The 12 crystals that contain oxygen in the table come with their mean nearest-neighbour distance, density and formation energy. These are SevenNet-l3i5 results from SevenNet. The mean atomic mass is not a calculated result. It follows from the formula.

```
crystal      structure  mean nearest-neighbour distance (Å)  mean atomic mass (u)  density (g/cm³)  formation energy (eV/atom)
Pb2Sb3AsO12       P312                               2.0332                  58.1            6.538                      -1.380
HfGeSn2O8         P2/m                               2.0156                  51.4            7.148                      -2.075
Zr3Hf3O2          P312                               2.2553                 105.1            9.766                      -1.372
Zn2CdO3             Cm                               2.0341                  48.5            5.812                      -1.261
CuScO2            R-3m                               1.9141                  35.1            4.472                      -2.375
LiPb2BiO6       P4/mmm                               2.2952                  72.6            7.837                      -0.818
SrCaPb2O6       P4/mmm                               2.3111                  63.8            6.795                      -1.535
Hf3SnPb2O9      P4/mmm                               2.2447                  80.8            9.377                      -2.510
ScNbPb2O6       P4/mmm                               2.1700                  64.8            7.726                      -2.216
CuSnO2          P4/nmm                               2.1180                  53.6            5.380                      -0.886
InPb2BiO6        Fm-3m                               2.2888                  83.4            9.079                      -1.005
BaSrRu2O6        Fm-3m                               2.1803                  52.3            6.650                      -1.713
```

- The highest density in the table belongs to Zr3Hf3O2, at 9.766 g/cm³. The lowest belongs to CuScO2, at 4.472 g/cm³.
- Where the mean atomic mass is higher, the density is usually higher too.
- Compare Pb2Sb3AsO12 (mean atomic mass 58.1 u, density 6.538 g/cm³) with HfGeSn2O8 (mean atomic mass 51.4 u, density 7.148 g/cm³). Here the crystal with the higher mean atomic mass has the lower density.
- Density is the mean atomic mass divided by the volume per atom. For Pb2Sb3AsO12, the mean atomic mass is larger than for HfGeSn2O8. But the volume per atom is also larger: 14.77 Å³ against 11.94 Å³. That difference in volume is why Pb2Sb3AsO12 ends up less dense.
- The 3 crystals that contain hafnium have a mean density of 8.764 g/cm³. The others average 6.699 g/cm³.